For 15 films that contain titanium we calculated the surface energy and mean nearest-neighbour distance with LDA in VASP 6.6.1, and the table collects those values.

| crystal | crystal structure | film | surface energy (J/m²) | mean nearest-neighbour distance (Å) |
|---|---|---|---|---|
| Ti3Pb(0001) | P6_3/mmc | 7.0 Å | 1.8 | 2.82 |
| Ti2Ag(001) | I4/mmm | 5.9 Å | 3.0 | 2.80 |
| TiAl2(001) | I4_1/amd | 12.0 Å | 1.8 | 2.69 |
| TiAl3(100) | I4/mmm | 7.6 Å | 2.1 | 2.67 |
| ZrTiSi4(010) | Pmmn | 5.4 Å | 2.0 | 2.49 |
| TiS(11-20) | WC type | 11.2 Å | 2.2 | 2.40 |
| Ti3AgS3(0001) | P6_3/mmc | 8.9 Å | 0.9 | 2.34 |
| TiFeCoRe(110) | P4mm | 8.3 Å | 2.6 | 2.32 |
| Ti2CN(11-20) | R-3m | 4.5 Å | 3.9 | 2.05 |
| ZrTiN2(11-20) | R-3m | 7.7 Å | 3.1 | 2.05 |
| TiN(110) | rock salt | 10.3 Å | 3.3 | 2.03 |
| TiB(001) | Pnma | 6.7 Å | 3.5 | 1.99 |
| TiO(010) | C2/m | 8.2 Å | 1.6 | 1.98 |
| TiWO4(100) | I-4m2 | 7.8 Å | 1.3 | 1.88 |
| TiO2(001) | P4_2/mnm | 7.3 Å | 2.0 | 1.85 |

For surface energy and mean nearest-neighbour distance, there's no clear pattern across the table. The mean nearest-neighbour distance spans from 1.85 Å for TiO2(001) up to 2.82 Å for Ti3Pb(0001).